Maximum gap near the Fermi level and substitution energy of fluorine-doped crystals

Calculations with PBEsol, performed in Quantum ESPRESSO 7.5, provide the maximum gap near the Fermi level and substitution energy of the 8 fluorine-doped crystals tabulated below.

| crystal | crystal structure | defect | max. gap near the Fermi level (eV) | substitution energy (eV) |
|---|---|---|---|---|
| TaSbO5 | Pm | F-doped, cell of 28 atoms | 0.99 | -0.89 |
| SiSn3O8 | Cmmm | F-doped, cell of 24 atoms | 0.79 | 0.31 |
| ZrTiPb2O6 | I4mm | F-doped, cell of 30 atoms | 2.45 | -0.04 |
| La2O3 | P-3m1 | F-doped, −1% biaxial strain in the (0001) plane, cell of 30 atoms | 3.56 | 0.80 |
| K3Ta2NbO9 | P4/mmm | F-doped, cell of 60 atoms | 1.71 | -0.71 |
| K3AuO | Pm-3m | F-doped, cell of 35 atoms | 0.54 | -2.45 |
| SiO2 | P3_221 | F-doped, cell of 27 atoms | 2.63 | 2.73 |
| ZrTiO4 | C2/m | F-doped, cell of 36 atoms | 2.88 | 0.22 |

The maximum gap near the Fermi level and the substitution energy show a broad tendency to go together. Crystals with a larger maximum gap near the Fermi level mostly also have a higher substitution energy. Against this tendency, F-doped ZrTiPb2O6 has a larger maximum gap near the Fermi level than F-doped SiSn3O8 (2.45 eV and 0.79 eV) but a lower substitution energy (-0.04 eV and 0.31 eV). The defect energies are given for neutral defects, with atoms exchanged with the pure elements.